For 7 crystals that contain aluminium, the following table gives the Poisson's ratio and Young's modulus as calculated with SevenNet-l3i5 in SevenNet 0.13.0. Unlike the other columns, the mean atomic mass needs no calculation: it comes straight from the formula.

```
crystal,structure,Poisson's ratio,mean atomic mass (u),Young's modulus (GPa)
TiAl3O6,R3,0.29,22.5,277.49
NbAlO4,P2/c,0.34,30.6,181.98
NbAlO4,P2_12_12,0.30,30.6,231.73
Al4NiCu,P4/mmm,0.34,38.4,108.88
Na2AlIn,F-43m,0.37,46.9,22.97
AlGa3Pb2O8,P1,0.27,55.6,78.39
AlTlCdTe4,I-4,0.29,122.0,29.26
```

The Young's modulus and the mean atomic mass mostly pull in opposite directions here: a higher Young's modulus usually comes with a lower mean atomic mass. Not every crystal fits, though. AlGa3Pb2O8 has a higher Young's modulus than Na2AlIn (78.39 GPa against 22.97 GPa), yet a higher mean atomic mass (55.6 u against 46.9 u). The Young's modulus ranges from 22.97 GPa for Na2AlIn up to 277.49 GPa for TiAl3O6. The 4 crystals that contain oxygen have a mean Young's modulus of 192.40 GPa. The others average 53.70 GPa.